## Crystals that contain fluorine, longitudinal speed of sound, band gap and formation energy

This table holds the calculated longitudinal speed of sound, band gap and formation energy of 8 crystals that contain fluorine. The calculations were done in SIESTA at the WC level.

| crystal | longitudinal speed of sound (km/s) | band gap (eV) | formation energy (eV/atom) |
|---|---|---|---|
| BaPbF6 (R-3m) | 3.7 | 2.419 | -2.766 |
| CaPbF4 (R-3m) | 4.6 | 4.590 | -3.370 |
| CaCdPF (P4/nmm) | 4.7 | 1.334 | -1.911 |
| MgAuF3 (cubic perovskite) | 4.3 | 0.000 | -2.187 |
| Al2InF9 (P-3m1) | 7.1 | 5.028 | -3.173 |
| Na2YTe2F (Cmmm) | 4.0 | 0.812 | -1.707 |
| Li2LuYF8 (I-4) | 4.9 | 7.565 | -3.873 |
| LuTeF (R-3m) | 3.5 | 0.206 | -2.487 |

Of all crystals here, LuTeF comes out with the lowest longitudinal speed of sound, 3.5 km/s. At the other end is Al2InF9, with 7.1 km/s. On the whole, a higher longitudinal speed of sound tends to come with a larger band gap. An exception: MgAuF3 has a longitudinal speed of sound of 4.3 km/s and BaPbF6 one of 3.7 km/s, so the longitudinal speed of sound of MgAuF3 is higher. Even so, the band gap of MgAuF3 (0.000 eV) is smaller than that of BaPbF6 (2.419 eV).